**Bulk modulus, mean nearest-neighbour distance and Young's modulus across crystals that contain selenium**

For 10 crystals that contain selenium, we calculated the bulk modulus, mean nearest-neighbour distance and Young's modulus. The calculations used Stillinger-Weber and were carried out in LAMMPS.

\begin{tabular}{lrrrr}
\hline
crystal & structure & bulk modulus (GPa) & mean nearest-neighbour distance (Å) & Young's modulus (GPa) \\
\hline
Zn2Cd4Se3S3 & Pm & 65 & 2.472 & 91 \\
Zn8Cd2TeSe4S5 & Pm & 76 & 2.409 & 88 \\
Zn7HgSe4S4 & Pm & 79 & 2.395 & 86 \\
ZnCd2HgSe2S2 & Pm & 64 & 2.491 & 81 \\
Zn5TeSeS3 & C222\_1 & 81 & 2.410 & 77 \\
Cd3Hg3Se2S4 & Cm & 60 & 2.545 & 76 \\
ZnCd3TeSe3 & R3m & 55 & 2.568 & 74 \\
Zn4HgTe2Se3 & R3m & 68 & 2.521 & 68 \\
Hg2SeS & Cc & 59 & 2.562 & 57 \\
Zn2Hg4Te3SeS2 & Pm & 57 & 2.545 & 51 \\
\hline
\end{tabular}

In most cases, the crystals with the larger mean nearest-neighbour distance show the lower bulk modulus. Compare Zn5TeSeS3 with Zn8Cd2TeSe4S5. The mean nearest-neighbour distance is 2.410 Å for Zn5TeSeS3 and 2.409 Å for Zn8Cd2TeSe4S5. The bulk modulus is 81 GPa for Zn5TeSeS3 and 76 GPa for Zn8Cd2TeSe4S5. So Zn5TeSeS3 has the larger mean nearest-neighbour distance but the higher bulk modulus.